# Data on density of states near the Fermi level, mean nearest-neighbour distance and work function for films that contain bismuth

We report the calculated density of states near the Fermi level, mean nearest-neighbour distance and work function of 8 films that contain bismuth. All values come from PBEsol runs in VASP.

\begin{tabular}{lrrrrr}
\hline
crystal & crystal structure & film & DOS within 0.2 eV of the Fermi level (states/eV per atom) & mean nearest-neighbour distance (Å) & work function (eV) \\
\hline
MgBi(11-20) & WC type & 7.3 Å & 0.395 & 3.0466 & 4.0 \\
PbBi(110) & P4/mmm & 7.3 Å & 0.572 & 3.3727 & 4.0 \\
YBi(001) & rock salt & 15.6 Å & 0.138 & 3.0774 & 4.1 \\
Ni3Bi4(001) & C2/m & 10.9 Å & 0.622 & 2.6004 & 4.1 \\
ScBi(001) & rock salt & 11.9 Å & 0.205 & 2.9346 & 4.2 \\
SnBi(0001) & – & 8 Å, Sn at the surface & 0.751 & 2.9567 & 4.3 \\
InNi3Bi(11-20) & P-6m2 & 8.5 Å & 0.701 & 2.5105 & 4.4 \\
Ni4Au2SnBi(110) & – & 9 Å, Bi at the surface & 0.627 & 2.5751 & 4.5 \\
\hline
\end{tabular}

At the extremes of mean nearest-neighbour distance lie PbBi(110), with 3.3727 Å, and InNi3Bi(11-20), with 2.5105 Å. A larger mean nearest-neighbour distance mostly goes with a smaller work function. Compared with Ni3Bi4(001), SnBi(0001) has a larger mean nearest-neighbour distance, 2.9567 Å against 2.6004 Å, and nevertheless a larger work function, 4.3 eV against 4.1 eV.